We calculate the effective electron mass, density and volume per atom of 10 crystals of four elements with PBE+D3(BJ), using VASP 6.6.1, and collect the results in the table below. The column with the mean atomic mass follows from the formula and does not depend on the calculations.

| crystal | mean atomic mass (u) | electron mass (mₑ) | density (g/cm³) | volume per atom (Å³) |
|---|---|---|---|---|
| LiSe2ClO2 (Imm2) | 39 | 1.6 | 2.956 | 21.75 |
| W2MoSeS5 (Cm) | 78 | 0.7 | 7.312 | 17.74 |
| TaReMo2S8 (Pmm2) | 68 | 0.6 | 6.454 | 17.49 |
| WMo3Se4S4 (P3m1) | 76 | 0.6 | 6.859 | 18.48 |
| Cs2Na2Br2O (I4/mmm) | 70 | 0.4 | 3.204 | 36.10 |
| LiP2HO6 (R32) | 17 | 0.4 | 4.068 | 6.77 |
| BiSbSe2Cl2 (P2_1/m) | 93 | 0.3 | 5.715 | 27.10 |
| BiSbSe2I2 (Pmc2_1) | 124 | 0.3 | 6.559 | 31.33 |
| MgZn2Si3N6 (Cm) | 27 | 0.3 | 4.230 | 10.58 |
| Bi2Sb4Te3Se6 (C2/m) | 117 | 0.1 | 6.820 | 28.59 |

The volume per atom ranges from 6.77 Å³ for LiP2HO6 up to 36.10 Å³ for Cs2Na2Br2O. As the volume per atom rises, the mean atomic mass tends to rise too. Cs2Na2Br2O does not fit this tendency: its volume per atom is larger than that of BiSbSe2Cl2 (36.10 Å³ against 27.10 Å³), yet its mean atomic mass is lower, 70 u against 93 u. If you average the volume per atom over the 3 crystals that contain bismuth, you get 29.01 Å³. For the remaining crystals you get 18.42 Å³.